This table contains calculated minimum direct gap, effective electron mass and effective hole mass for 6 crystals of space group R3. Method: PBEsol. Code: Quantum ESPRESSO 7.5.

| crystal | minimum direct gap (eV) | electron mass (mₑ) | hole mass (mₑ) |
|---|---|---|---|
| MgTi2GeO6 | 2.0 | 2.220 | 5.461 |
| HfZn2GeO6 | 2.9 | 0.306 | 3.483 |
| LiTa2HO6 | 3.7 | 1.479 | 2.136 |
| Mg2TiGeO6 | 3.4 | 1.347 | 1.563 |
| CsCdP3O6 | 3.3 | 0.877 | 1.099 |
| MgZn5O6 | 1.1 | 0.187 | 0.583 |

- The effective hole mass ranges from 0.583 mₑ for MgZn5O6 to 5.461 mₑ for MgTi2GeO6.
- The table shows a broad positive relation between effective hole mass and effective electron mass: a larger effective hole mass usually accompanies a larger effective electron mass.
- The trend does not hold for HfZn2GeO6 relative to Mg2TiGeO6: effective hole mass 3.483 mₑ against 1.563 mₑ, effective electron mass 0.306 mₑ against 1.347 mₑ. The crystal with the larger effective hole mass thus has the smaller effective electron mass.
- Mean effective hole mass: 3.502 mₑ for the 3 crystals that contain germanium, 1.273 mₑ for the rest.